**A table of minimum direct gap and electron affinity for films with (11-20) faces**

I ran RPBE calculations in GPAW for 14 films with (11-20) faces, and the table below gives the minimum direct gap and electron affinity that came out of them. Before these calculations, the structures were relaxed with PBE.

\begin{tabular}{lrrrr}
\hline
crystal & crystal structure & film & minimum direct gap (eV) & electron affinity (eV) \\
\hline
Si2GeC(11-20) & P3m1 & 3.5 Å & 0.7 & 4.04 \\
GaAlN2(11-20) & P3m1 & 6.3 Å & 2.2 & 3.47 \\
GaCuPCl(11-20) & R3m & 3.9 Å & 2.3 & 3.27 \\
ZnBeSe2(11-20) & P3m1 & 7.7 Å & 2.8 & 3.02 \\
Li2ClF(11-20) & P3m1 & 14.2 Å & 5.6 & 1.66 \\
ScInN2(11-20) & – & 7 Å, Sc at the surface & 1.4 & 2.31 \\
Ge(11-20) & P6\_3/mmc & 12.2 Å, H-capped & 1.0 & 3.28 \\
SiGeSn2(11-20) & R3m & 4.3 Å, H-capped & 2.1 & 3.00 \\
GaInN2(11-20) & – & 7 Å, Ga at the surface & 0.8 & 4.70 \\
MgCd2Te3(11-20) & P3m1 & 4.7 Å & 2.5 & 3.02 \\
AlGaB2N4(11-20) & P3m1 & 4.3 Å & 1.6 & 3.25 \\
Ga2AsN(11-20) & P3m1 & 5.4 Å & 1.0 & 4.40 \\
GaAlSb2(11-20) & P3m1 & 11.0 Å & 1.1 & 3.79 \\
TiSiC2(11-20) & P3m1 & 4.9 Å & 0.5 & 3.66 \\
\hline
\end{tabular}

The electron affinity and the minimum direct gap broadly run against each other here, so that a larger electron affinity usually comes with a smaller minimum direct gap. Not every pair fits, though. GaCuPCl(11-20) has an electron affinity of 3.27 eV and ScInN2(11-20) one of 2.31 eV, so GaCuPCl(11-20) is the one with the larger electron affinity, and still its minimum direct gap of 2.3 eV is larger than the 1.4 eV of ScInN2(11-20).